Below are 7 crystals that contain sodium with their band gap and density. The values come from calculations with PBE, run in VASP 6.6.1. The mean atomic mass is not a calculated result. It follows from the formula. Whether all of these crystals can be made is not settled by these calculations. Some are only on paper.

| crystal | structure | mean atomic mass (u) | band gap (eV) | density (g/cm³) |
|---|---|---|---|---|
| NaSrGa6 | P4/mmm | 66.1 | 0.0 | 5.093 |
| Na2P2Te3S3 | Cm | 58.7 | 1.0 | 3.190 |
| Na2TaNbP4 | C2/m | 55.5 | 0.0 | 4.788 |
| Na2LiRh3O6 | C2/m | 38.1 | 1.2 | 5.902 |
| BaNaLi4Si2 | Pmm2 | 30.5 | 0.0 | 2.217 |
| Na4TeO5 | P-1 | 30.0 | 2.0 | 3.881 |
| NaZnP2HO7 | P-1 | 21.9 | 4.4 | 3.220 |

The band gap and the mean atomic mass tend to move in opposite directions. A larger band gap mostly goes with a lower mean atomic mass. The tendency does not hold for Na2P2Te3S3 and BaNaLi4Si2. The band gap of Na2P2Te3S3 is larger (1.0 eV, against 0.0 eV for BaNaLi4Si2). Its mean atomic mass is higher (58.7 u, against 30.5 u). Mean band gap of the 3 crystals that contain oxygen: 2.5 eV. Mean band gap of the others: 0.2 eV.